The 11 crystals of space group P-6m2 in this table are compared by elastic constant C13 and elastic constant C12. The calculations used PET-MAD-S 1.6 and were run in UPET.

<table>
<tr><th>crystal</th><th>C13 (GPa)</th><th>C12 (GPa)</th></tr>
<tr><td>TaMoN2</td><td>131</td><td>202</td></tr>
<tr><td>W3Mo2N5</td><td>219</td><td>196</td></tr>
<tr><td>TaNbB2</td><td>58</td><td>155</td></tr>
<tr><td>Ta2NbN3</td><td>95</td><td>145</td></tr>
<tr><td>InCu2Sb</td><td>53</td><td>85</td></tr>
<tr><td>InAu2Sb</td><td>56</td><td>80</td></tr>
<tr><td>InAg2Sb</td><td>41</td><td>71</td></tr>
<tr><td>K2ZnCdP2</td><td>12</td><td>37</td></tr>
<tr><td>Ca2Y2Bi2C</td><td>32</td><td>36</td></tr>
<tr><td>LiIn2TlC2</td><td>14</td><td>32</td></tr>
<tr><td>Ba2Cu2AsP</td><td>36</td><td>30</td></tr>
</table>

Of the crystals listed, TaMoN2 has the highest elastic constant C12, 202 GPa, and Ba2Cu2AsP has the lowest, 30 GPa. Crystals with a higher elastic constant C12 tend to have a higher elastic constant C13. Compare K2ZnCdP2 (elastic constant C12 37 GPa, elastic constant C13 12 GPa) with Ba2Cu2AsP (elastic constant C12 30 GPa, elastic constant C13 36 GPa). The elastic constant C12 is higher for K2ZnCdP2, but the elastic constant C13 is lower, contrary to the tendency. Averaged over the 3 crystals that contain nitrogen, the elastic constant C12 is 181 GPa, compared with 66 GPa for the rest.